I calculated the density, volume per atom, minimum optical phonon frequency and maximum zone-centre phonon frequency without LO shift of 8 crystals that contain nitrogen with SevenNet-0, using SevenNet, and put the results in the table below.

```
crystal     structure  density (g/cm³)  volume per atom (Å³)  min. optical phonon at Γ (cm⁻¹)  max. phonon at Γ, no LO shift (cm⁻¹)
TaWCN             R3m           14.722                11.020                            78.09                                 583.9
Ta2VCN2          P3m1           11.768                10.650                            70.01                                 590.6
HfNb2VN4         P2/m            9.184                10.652                          -125.80                                 536.6
Hf2Ti3NbN6         Cm            8.827                10.622                            84.19                                 569.9
Zr3HfN4        P4/mmm            8.684                12.147                            66.25                                 446.8
HfNF           Pmn2_1            8.445                13.862                            88.79                                 812.3
AlGa5Sb5N          Cm            5.077                27.210                          -124.74                                 368.9
TiSiN2O            Cm            2.970                13.416                           134.51                                 996.9
```

The density and the volume per atom run against each other fairly well: a higher density mostly means a smaller volume per atom, with some exceptions. It doesn't hold for every pair. For TaWCN I get a density of 14.722 g/cm³ and a volume per atom of 11.020 Å³, for Hf2Ti3NbN6 a density of 8.827 g/cm³ and a volume per atom of 10.622 Å³, so TaWCN has the higher density but its volume per atom is larger. Although TaWCN has the larger volume per atom, it is the denser of the two because its atoms are heavier on average: 97.7 u against 56.5 u for Hf2Ti3NbN6. TaWCN has the highest density in the table at 14.722 g/cm³, and TiSiN2O has the lowest density at 2.970 g/cm³. A negative frequency in this table stands for an imaginary one. Where I see one, I read it as a sign that the structure is not stable as it is.